For 17 crystals that contain nitrogen, the band gaps were calculated with PBE+D3 using CP2K 2026.2, and the results are given in the following table. These calculations were based on structures that had earlier been relaxed with PBEsol. Unlike the other columns, the mean atomic mass was taken from the formula rather than calculated.

```
crystal     structure  mean atomic mass (u)  band gap (eV)
GaIn2N3          P3m1                    57            0.0
AlGaAsN           R3m                    46            0.0
AlIn4N5          C2/m                    56            0.5
Al2GaIn3N6         Cm                    46            0.7
ZnSiN2            R3m                    30            0.9
CaLi4N2      I4_1/amd                    14            1.4
Ge3N4          P6_3/m                    39            2.2
Ge2SiN4         I-42d                    33            2.5
Mg3Al2N4         C2/c                    20            2.9
MgGeN2         Pna2_1                    31            2.9
GaAlN2             Cm                    31            3.0
Ge2SiN4        P2_1/m                    33            3.0
MgZnSi2N4        P2_1                    25            3.8
SiGeN2O          P2_1                    29            3.9
Si3N4           I-43d                    20            4.1
AlN          wurtzite                    20            4.1
Si3N4            P31c                    20            4.7
```

The 3 crystals that contain indium had a mean band gap of 0.4 eV, compared with 2.8 eV for the others. A smaller band gap was usually found in the crystals whose mean atomic mass was higher. One exception was SiGeN2O, whose mean atomic mass of 29 u was higher than the 14 u of CaLi4N2, while its band gap, 3.9 eV, was larger than that of CaLi4N2, 1.4 eV.